Maximum gap near the Fermi level and substitution energy for a set of point defects in crystals that contain indium

The table below lists the maximum gap near the Fermi level and substitution energy of 10 point defects in crystals that contain indium, calculated with PBEsol in GPAW.

```
crystal     crystal structure                                                                defect  max. gap near the Fermi level (eV)  substitution energy (eV)
Cs2LiInCl4               P4mm                                            Se-doped, cell of 32 atoms                                2.52                      3.46
Al5In3P8                   Cm                                            Ge-doped, cell of 32 atoms                                0.83                      1.88
InAgO2                   R-3m                                            Mg-doped, cell of 28 atoms                                0.27                     −2.42
ScAl2InN4                 I-4     Pb-doped, −1% biaxial strain in the (001) plane, cell of 32 atoms                                1.56                      2.31
AlInO3                    R32                                            Ge-doped, cell of 40 atoms                                2.20                      1.36
In2CdSe4                P-42m                                            Au-doped, cell of 28 atoms                                0.44                      1.98
InAlSb2                 P-4m2  Ni-doped, −2.25% biaxial strain in the (001) plane, cell of 32 atoms                                0.24                      0.94
In2Ge2O7                Fd-3m                                            Sn-doped, cell of 44 atoms                                0.93                      1.06
AlIn4P5                   R3m                                            Cd-doped, cell of 30 atoms                                0.78                      0.93
MgIn2S4                spinel                                            Ag-doped, cell of 28 atoms                                1.54                      3.27
```

At the top of the maximum gap near the Fermi level range sits Se-doped Cs2LiInCl4 with 2.52 eV. At the bottom is Ni-doped InAlSb2 with 0.24 eV. Substitution energy and maximum gap near the Fermi level tend to rise together here, with some exceptions. Compare Au-doped In2CdSe4 with Sn-doped In2Ge2O7. The substitution energy of Au-doped In2CdSe4 is higher (1.98 eV against 1.06 eV), yet its maximum gap near the Fermi level (0.44 eV) is smaller than that of Sn-doped In2Ge2O7 (0.93 eV). For these neutral defects, the energies assume exchange of atoms with the pure elements.